Table of maximum shift of a host atom, density of states near the Fermi level and defect formation energy for point defects in crystals that contain aluminium

For 8 point defects in crystals that contain aluminium, the maximum shift of a host atom, density of states near the Fermi level and defect formation energy were calculated with PBE, using the unnamed plane-wave code, and are collected in the table.

```json
[
  {"crystal": "TiNbAl2Ru4", "crystal structure": "R-3m", "defect": "B interstitial, cell of 33 atoms", "max. shift of a host atom (Å)": 0.48, "DOS within 0.4 eV of the Fermi level (states/eV per atom)": 0.226, "defect formation energy (eV)": 1.05},
  {"crystal": "AlBSb2", "crystal structure": "R3m", "defect": "Cu interstitial, cell of 29 atoms", "max. shift of a host atom (Å)": 0.10, "DOS within 0.4 eV of the Fermi level (states/eV per atom)": 0.165, "defect formation energy (eV)": 1.29},
  {"crystal": "AlIn5Sb4N2", "crystal structure": "Pm", "defect": "Sb vacancy (site 1 of 4), cell of 23 atoms", "max. shift of a host atom (Å)": 0.74, "DOS within 0.4 eV of the Fermi level (states/eV per atom)": 0.277, "defect formation energy (eV)": 1.34},
  {"crystal": "Al4CuIr", "crystal structure": "R-3m", "defect": "Cu vacancy, cell of 23 atoms", "max. shift of a host atom (Å)": 0.03, "DOS within 0.4 eV of the Fermi level (states/eV per atom)": 0.374, "defect formation energy (eV)": 1.34},
  {"crystal": "Al3NiCu2", "crystal structure": "P2/m", "defect": "Al vacancy (next to 4 Cu and 4 Ni), cell of 23 atoms", "max. shift of a host atom (Å)": 0.18, "DOS within 0.4 eV of the Fermi level (states/eV per atom)": 0.273, "defect formation energy (eV)": 1.36},
  {"crystal": "Al2Cu", "crystal structure": "antifluorite", "defect": "Cu vacancy, cell of 47 atoms", "max. shift of a host atom (Å)": 0.05, "DOS within 0.4 eV of the Fermi level (states/eV per atom)": 0.313, "defect formation energy (eV)": 1.51},
  {"crystal": "AlFe2Co", "crystal structure": "P4/mmm", "defect": "Co vacancy, cell of 31 atoms", "max. shift of a host atom (Å)": 0.09, "DOS within 0.4 eV of the Fermi level (states/eV per atom)": 0.853, "defect formation energy (eV)": 1.56},
  {"crystal": "Ca3Al2Ge2", "crystal structure": "Immm", "defect": "Ca vacancy (12-fold site), cell of 34 atoms", "max. shift of a host atom (Å)": 0.10, "DOS within 0.4 eV of the Fermi level (states/eV per atom)": 0.302, "defect formation energy (eV)": 2.63}
]
```

In general, the maximum shift of a host atom is smaller where the density of states near the Fermi level is higher. Not all crystals follow this pattern. For the Sb vacancy in AlIn5Sb4N2, the density of states near the Fermi level is 0.277 states/eV per atom and thus higher than the 0.165 states/eV per atom of the Cu interstitial in AlBSb2, while the maximum shift of a host atom of the Sb vacancy in AlIn5Sb4N2 (0.74 Å) is larger than that of the Cu interstitial in AlBSb2 (0.10 Å). The largest maximum shift of a host atom in the table is found for the Sb vacancy in AlIn5Sb4N2 (0.74 Å), the smallest for the Cu vacancy in Al4CuIr (0.03 Å). Among the listed crystals, 3 contain copper. Their mean maximum shift of a host atom is 0.09 Å, compared with 0.30 Å for the rest. Values of maximum shift of a host atom of 0.74 Å for the Sb vacancy in AlIn5Sb4N2 and 0.18 Å for the Al vacancy in Al3NiCu2 are found, despite nearly equal values of density of states near the Fermi level of 0.277 states/eV per atom and 0.273 states/eV per atom.

All defects are taken as neutral. Their energies refer to atoms exchanged with the pure elements.